This table collects 9 films with (11-20) faces together with their work function and surface energy. The values come from calculations with PBEsol, run in GPAW.

```
crystal         crystal structure   film  work function (eV)  surface energy (J/m²)
PdIr(11-20)                  R-3m  5.4 Å                 5.2                   2.60
HfAs(11-20)              P6_3/mmc  3.8 Å                 4.7                   1.23
CoAgO2(11-20)            P6_3/mmc  4.3 Å                 4.6                   1.61
Al4CuPt(11-20)               R-3m  8.2 Å                 4.5                   1.49
InAgSn(11-20)                P3m1  8.4 Å                 4.2                   0.44
CaSi2(11-20)            CdI2 type  5.8 Å                 4.1                   0.90
TaNbN2(11-20)               P-6m2  8.9 Å                 4.1                   2.89
ZrHf(11-20)               WC type  4.8 Å                 3.4                   1.91
LuZrHf2(11-20)              P-6m2  4.8 Å                 3.3                   1.73
```

The work function runs from 3.3 eV for LuZrHf2(11-20) up to 5.2 eV for PdIr(11-20). In this table, the surface energy and the work function are not related in any clear way. The crystals that contain hafnium, 3 in all, have a mean work function of 3.8 eV, while the other crystals have a mean of 4.5 eV.